Calculated electron affinity and ionisation energy for films with (110) faces

Here we collect 11 films with (110) faces and list their electron affinity and ionisation energy. All values were calculated with HSE06@PBE, using GPAW 26.7.0. The structures used here had already been relaxed with another method, PBEsol.

```
crystal       crystal structure              film  electron affinity (eV)  ionisation energy (eV)
Ga2AsP(110)               I-42d            17.7 Å                   3.911                   5.474
CaGeN2(110)               I-42d             5.7 Å                   2.315                   5.200
SnSiO4(110)              C222_1             5.1 Å                   5.148                   9.563
C(110)                  diamond  22.7 Å, H-capped                   0.833                   3.492
SiC(110)            zinc blende  20.0 Å, H-capped                   3.208                   5.665
SnSe2(110)                I-42d            10.2 Å                   4.545                   6.505
MgS(110)              rock salt            11.0 Å                   2.997                   5.802
CdSe(110)           zinc blende            17.2 Å                   4.440                   6.211
GaInP2(110)               I-42d             8.0 Å                   3.747                   5.685
CsTlICl(110)               P4mm            17.1 Å                   1.941                   5.268
ZnSe(110)           zinc blende             6.0 Å                   3.441                   6.338
```

The highest ionisation energy in the table belongs to SnSiO4(110), at 9.563 eV, and the lowest to C(110), at 3.492 eV. A larger electron affinity usually goes with a higher ionisation energy in this table. This is a tendency, and it has exceptions. Ga2AsP(110) and MgS(110) run against this: Ga2AsP(110) has the larger electron affinity (3.911 eV against 2.997 eV), yet its ionisation energy is lower (5.474 eV against 5.802 eV).